This table holds 15 crystals that contain magnesium. For each one it gives the formation energy, effective hole mass and band gap, as calculated with PBE in VASP 6.6.1.

| crystal | structure | formation energy (eV/atom) | hole mass (mₑ) | band gap (eV) |
|---|---|---|---|---|
| MgZnSiO4 | Imma | -2.3448 | 1.163 | 3.0 |
| MgCdSn2O4 | Pm | -1.4521 | 1.144 | 0.7 |
| CsRbMg2I6 | P-6m2 | -1.3688 | 1.051 | 3.1 |
| Mg5Se2S3 | R3m | -1.3446 | 0.759 | 2.7 |
| Mg5TeSe4 | I-4m2 | -1.1679 | 0.738 | 1.9 |
| MgAl2C2 | P-3m1 | -0.1233 | 0.609 | 1.7 |
| MgZn5O6 | P3m1 | -1.6425 | 0.591 | 1.0 |
| MgZn3S4 | Cm | -0.9483 | 0.520 | 2.3 |
| MgZn3HgS5 | R3m | -0.7642 | 0.478 | 0.9 |
| MgMnSe2 | Cm | -0.8259 | 0.446 | 0.9 |
| Mg2Zn3CdSe5S | P3m1 | -0.8569 | 0.442 | 1.1 |
| Mg2Zn3Se2S3 | R3m | -0.9723 | 0.433 | 1.5 |
| MgZn2CdSe2S2 | P-42m | -0.8479 | 0.374 | 1.5 |
| MgZnCd2Se4 | Pc | -0.7859 | 0.300 | 1.0 |
| MgCd2TeSe2 | P3m1 | -0.7154 | 0.279 | 0.7 |

- Of all crystals here, MgAl2C2 has the highest formation energy. Its value is -0.1233 eV/atom. The lowest formation energy belongs to MgZnSiO4, with -2.3448 eV/atom.
- The table shows a trend. When the effective hole mass is larger, the formation energy is mostly lower.
- Mg2Zn3Se2S3 and MgAl2C2 are a counterexample. With 0.609 mₑ against 0.433 mₑ, MgAl2C2 has the larger effective hole mass. But its formation energy is higher: -0.1233 eV/atom, against -0.9723 eV/atom for Mg2Zn3Se2S3.
- Compare Mg5Se2S3 with MgZn5O6 as well. Their effective hole masses are 0.759 mₑ and 0.591 mₑ, so the effective hole mass of Mg5Se2S3 is larger. Their formation energies are -1.3446 eV/atom and -1.6425 eV/atom. The formation energy of Mg5Se2S3 is thus higher, which again goes against the trend.
- The mean formation energy is -1.8131 eV/atom for the 3 crystals that contain oxygen, and -0.8934 eV/atom for the rest.
- MgZnSiO4 and MgCdSn2O4 are close in effective hole mass, with 1.163 mₑ and 1.144 mₑ. In formation energy they are far apart, at -2.3448 eV/atom and -1.4521 eV/atom.

PBE usually gives band gaps that are smaller than the measured values.